For 12 crystals of space group P4/nmm, the Drude plasma energy, phonon-limited resistivity at 300 K and c-axis product of resistivity and mean free path were calculated with PBEsol, using the unnamed plane-wave code. The results are given in the table below.

| crystal | Drude plasma energy (eV) | resistivity from phonons at 300 K (μΩ cm) | c-axis product of resistivity and mean free path (×10⁻¹⁶ Ω m²) |
|---|---|---|---|
| TaRe | 5.114 | 21 | 13.55 |
| ZrCu | 5.021 | 17 | 13.39 |
| TiTaN | 3.859 | 31 | 23.28 |
| ZrS | 6.326 | 40 | 20.30 |
| ZrAg | 4.591 | 15 | 15.40 |
| ZrTaSi | 4.146 | 16 | 28.52 |
| ScTiSi | 2.804 | 47 | 50.39 |
| ZrAu | 4.553 | 14 | 16.65 |
| PtRu | 7.516 | 9 | 9.69 |
| InCu2 | 9.286 | 5 | 7.81 |
| TaSiGe | 5.523 | 10 | 17.03 |
| ScHfSb | 3.510 | 39 | 39.85 |

Of the crystals in the table, ScTiSi has the highest phonon-limited resistivity at 300 K, at 47 μΩ cm, and InCu2 has the lowest, at 5 μΩ cm. In most cases, a higher phonon-limited resistivity at 300 K goes together with a larger c-axis product of resistivity and mean free path. Comparing ZrCu with TaSiGe shows an exception. The phonon-limited resistivity at 300 K of ZrCu is higher (17 μΩ cm against 10 μΩ cm), while its c-axis product of resistivity and mean free path is smaller (13.39 ×10⁻¹⁶ Ω m² against 17.03 ×10⁻¹⁶ Ω m²). The series ZrCu 17 μΩ cm, ZrAg 15 μΩ cm, ZrAu 14 μΩ cm replaces one element by the next one down its group. The phonon-limited resistivity at 300 K decreases at every step.